Computed gap between filled and empty levels and change in volume per atom for indium-doped crystals that contain fluorine

Calculations with PBEsol in Quantum ESPRESSO 7.5 have now been completed for 6 indium-doped crystals that contain fluorine, and the table presents the resulting gap between filled and empty levels and change in volume per atom.

| crystal | crystal structure | defect | gap between filled and empty levels (eV) | change in volume (%) |
|---|---|---|---|---|
| LiCd5O3F5 | R3m | In-doped, cell of 28 atoms | 0.00 | -0.77 |
| SrCaF4 | R-3m | In-doped, −1.5% biaxial strain in the (0001) plane, cell of 24 atoms | 0.13 | 1.07 |
| CsCdF3 | cubic perovskite | In-doped, cell of 40 atoms | 0.00 | 0.88 |
| SrF2 | fluorite | In-doped, cell of 24 atoms | 0.17 | -0.72 |
| SnPbF4 | C222_1 | In-doped, cell of 24 atoms | 0.43 | -0.97 |
| ZrMnF6 | Fm-3m | In-doped, cell of 32 atoms | 0.00 | -2.65 |

Within this set of crystals, the gap between filled and empty levels gives no reliable indication of the change in volume per atom.